## Density, lattice parameter a and formation energy of crystals of space group I-42m that contain lead

For 6 crystals of space group I-42m that contain lead, the table gives density, lattice parameter a and formation energy. The values come from PBEsol calculations that I run in VASP 6.6.1. I include the mean atomic mass for comparison, but it comes straight from the formula, not from the calculations.

| crystal | density (g/cm³) | a (Å) | mean atomic mass (u) | formation energy (eV/atom) |
|---|---|---|---|---|
| CdCu2PbTe4 | 6.6 | 6.2358 | 120 | -0.117 |
| Ga4Sn3Pb | 7.5 | 7.7605 | 105 | 0.073 |
| SrCaPb2S6 | 4.6 | 6.8891 | 73 | -0.844 |
| SrCdPb2S6 | 5.1 | 6.7996 | 81 | -0.426 |
| CaTi2PbO6 | 6.3 | 5.4330 | 44 | -2.823 |
| SrZr2PbO6 | 6.9 | 5.7577 | 57 | -2.985 |

As a rule, though not a strict one, a crystal with a higher formation energy also has a larger lattice parameter a. Against this tendency, CdCu2PbTe4 has a higher formation energy than SrCaPb2S6 (-0.117 eV/atom against -0.844 eV/atom) and yet a smaller lattice parameter a (6.2358 Å against 6.8891 Å). The lattice parameter a ranges from 5.4330 Å for CaTi2PbO6 up to 7.7605 Å for Ga4Sn3Pb.